**Calculated minimum direct gaps for crystals of space group R3**

The table below lists the minimum direct gaps of 17 crystals of space group R3, calculated with GLLB-SC in GPAW 26.7.0. Atomic positions and cells were taken from a prior relaxation with PBE. No calculation lies behind the mean atomic mass, which is determined by the composition given in the formula.

| crystal | mean atomic mass (u) | minimum direct gap (eV) |
|---|---|---|
| Ga2InBiO6 | 55.9 | 4.0 |
| Li2TaVO6 | 34.2 | 4.0 |
| ZnSn5Se6 | 94.4 | 1.2 |
| Zn2CdS3 | 56.6 | 2.9 |
| Na2TaNbO6 | 41.6 | 6.9 |
| Sc3GaO6 | 30.1 | 7.4 |
| AlB5N6 | 13.8 | 8.3 |
| Al2CdGeO6 | 33.5 | 4.7 |
| Li2TaAsO6 | 36.6 | 5.1 |
| ScAl2BiO6 | 40.4 | 5.2 |
| Li2HfWO6 | 47.2 | 5.3 |
| Zr3Sn3N8 | 53.0 | 2.4 |
| ScAlGa2O6 | 30.7 | 6.5 |
| ZnCdSn2O6 | 51.1 | 2.9 |
| Mg5ZnSe6 | 55.1 | 4.2 |
| AlGa2InO6 | 37.7 | 4.6 |
| Ge3Sn3N8 | 49.0 | 1.5 |

On the whole, the mean atomic mass runs against the minimum direct gap. Where the minimum direct gap is larger, the mean atomic mass is usually lower. Among the crystals that break the pattern are Na2TaNbO6 and Al2CdGeO6, where a larger minimum direct gap for Na2TaNbO6 (6.9 eV against 4.7 eV) goes with a higher mean atomic mass (41.6 u against 33.5 u).

Li2HfWO6 is also an exception when set beside Li2TaVO6, because its minimum direct gap of 5.3 eV is larger than the 4.0 eV of Li2TaVO6 while its mean atomic mass of 47.2 u is higher than the 34.2 u of Li2TaVO6. The minimum direct gap ranges from 1.2 eV for ZnSn5Se6 to 8.3 eV for AlB5N6. Averaged over the 4 crystals that contain tin, the minimum direct gap is 2.0 eV, against 5.3 eV for the rest.